Worked example: lattice parameter b and volume per atom of crystals of space group Pm that contain boron

In this example, 14 crystals of space group Pm that contain boron are compared. Their lattice parameter b and volume per atom were calculated with PBE, using Quantum ESPRESSO.

```
crystal      b (Å)  volume per atom (Å³)
ScAl2BN4      3.13                  10.3
Al7BN8        3.08                  10.0
Ga2B2Sb2AsP   3.79                  20.4
Ta3VB4        3.12                  10.9
YAl2BN4       3.38                  12.3
Ti3VB4        3.02                  10.2
Cr3FeCoMoB4   3.05                   9.2
Al2BAsN4      2.89                   9.8
CrFeCoMo3B4   3.15                  10.0
Al2InBN4      3.13                  10.7
Nb3VB4        3.13                  10.9
AlGaB2N4      2.89                   8.6
Al2GaBN4      3.03                   9.7
Hf3VB4        3.15                  12.1
```

The smallest volume per atom in this set, 8.6 Å³, belongs to AlGaB2N4, and the largest volume per atom, 20.4 Å³, belongs to Ga2B2Sb2AsP. It can be seen that volume per atom and lattice parameter b mostly rise together: the crystals with a larger volume per atom usually have a larger lattice parameter b. An exception to this tendency is formed by Ta3VB4 and CrFeCoMo3B4. The volume per atom of Ta3VB4 is larger (10.9 Å³ against 10.0 Å³), yet its lattice parameter b (3.12 Å) is smaller than that of CrFeCoMo3B4 (3.15 Å).